### Crystals that contain sulfur: density, formation energy and mean nearest-neighbour distance

For 14 crystals that contain sulfur, the table gives the density, formation energy and mean nearest-neighbour distance. These are calculated values, obtained with PET-MAD-S 1.6 in UPET.

\begin{tabular}{lrrrr}
\hline
crystal & structure & density (g/cm³) & formation energy (eV/atom) & mean nearest-neighbour distance (Å) \\
\hline
CdCu2SnSe2S2 & Amm2 & 5.3 & -0.50 & 2.39 \\
CsLuS2 & R-3m & 5.6 & -2.13 & 2.90 \\
SrHfS3 & P3m1 & 5.1 & -1.84 & 2.65 \\
ZnCu2GeS4 & P1 & 4.4 & -0.59 & 2.26 \\
Nb2S5 & Pbam & 3.0 & -0.78 & 2.28 \\
Zn4Cd8Te4SeS7 & P1 & 5.1 & -0.74 & 2.51 \\
K4TaNb3S12 & R3m & 3.5 & -1.23 & 2.51 \\
Ga4Te3S & Cmmm & 5.3 & -0.32 & 2.72 \\
Pb4SeS3 & Pm-3m & 7.6 & -0.69 & 3.02 \\
SnS & zinc blende & 3.7 & -0.12 & 2.80 \\
CaMgCuS3 & P-62m & 3.0 & -1.24 & 2.38 \\
ZnHg2Te2S & P3m1 & 7.0 & -0.30 & 2.64 \\
Cd2SeS & Pmc2\_1 & 5.2 & -0.79 & 2.57 \\
Pb3Te2S & P-3m1 & 7.8 & -0.57 & 3.14 \\
\hline
\end{tabular}

Crystals with a higher density tend to have a larger mean nearest-neighbour distance as well, though the trend has exceptions. The trend does not hold for CdCu2SnSe2S2 compared with SnS. Although CdCu2SnSe2S2 has the higher density, 5.3 g/cm³ against 3.7 g/cm³, its mean nearest-neighbour distance of 2.39 Å is smaller than the 2.80 Å of SnS. The mean nearest-neighbour distance spans a range from 2.26 Å for ZnCu2GeS4 up to 3.14 Å for Pb3Te2S, which mark the smallest and largest values in the set.